Point defects in crystals that contain gallium and their outward shift of the neighbours, maximum shift of a host atom and defect formation energy

This table presents the outward shift of the neighbours, maximum shift of a host atom and defect formation energy of 17 point defects in crystals that contain gallium. The values were computed with PBEsol using GPAW.

```
crystal	crystal structure	defect	mean outward shift of neighbours (Å)	max. shift of a host atom (Å)	defect formation energy (eV)
Li2Ga	Cmcm	Ga-on-Li antisite (8-fold site), cell of 36 atoms	-0.006	0.061	-0.30
AlGaF6	P4/mmm	Al-on-Ga antisite, cell of 32 atoms	-0.060	0.063	-3.74
GaInAs2	P3m1	As-on-In antisite, cell of 36 atoms	-0.013	0.072	1.42
Li3Ga2	R-3m	Ga-on-Li antisite (next to 8 Ga and 6 Li), cell of 35 atoms	0.015	0.077	0.21
AlGaSbAs	R3m	Ga-on-As antisite, cell of 28 atoms	-0.015	0.093	1.81
GaAlAs2	Cm	As-on-Ga antisite (site 3 of 3), cell of 36 atoms	0.118	0.126	1.92
Ga3AlAs4	Amm2	As-on-Al antisite, cell of 32 atoms	0.124	0.138	2.30
MnGa4	Im-3m	Mn-on-Ga antisite, cell of 30 atoms	0.059	0.180	2.45
YGa3	P6_3/mmc	Y-on-Ga antisite, cell of 24 atoms	0.040	0.320	3.56
GaAs	wurtzite	Ga vacancy, cell of 35 atoms	-0.276	0.338	2.51
Hf5Ga3	P6_3/mcm	Hf vacancy (15-fold site), cell of 31 atoms	-0.017	0.360	2.90
Ga3Sb2As	I-4m2	Ga vacancy (next to 4 Sb), cell of 29 atoms	-0.420	0.427	1.94
AlGa2InAs4	P3m1	As vacancy (next to 1 Al and 3 Ga), cell of 31 atoms	-0.131	0.570	3.02
Ga2SbAs	P-4m2	As vacancy, +2.4% biaxial strain in the (001) plane, cell of 31 atoms	-0.379	0.600	3.04
LiGaTe2	P-4m2	Te vacancy, cell of 31 atoms	-0.198	0.662	2.21
GaSb	I-4m2	Sb vacancy, +3% biaxial strain in the (001) plane, cell of 31 atoms	-0.213	0.743	2.79
Ga2BiSe4	P4/nnc	Bi vacancy, cell of 27 atoms	-0.434	1.490	2.17
```

A larger maximum shift of a host atom is usually accompanied by a smaller outward shift of the neighbours in this table. Not every pair follows the trend. The Mn-on-Ga antisite in MnGa4, whose maximum shift of a host atom is larger than that of the Al-on-Ga antisite in AlGaF6 (0.180 Å versus 0.063 Å), has an outward shift of the neighbours of 0.059 Å, which is larger than the -0.060 Å found for the Al-on-Ga antisite in AlGaF6. Averaged over the 4 crystals that contain antimony, the outward shift of the neighbours is -0.257 Å. For the remaining crystals the average is -0.060 Å. The outward shift of the neighbours is largest for the As-on-Al antisite in Ga3AlAs4, with 0.124 Å, and smallest for the Bi vacancy in Ga2BiSe4, with -0.434 Å. Defect energies are for neutral defects, with atoms exchanged with the pure elements.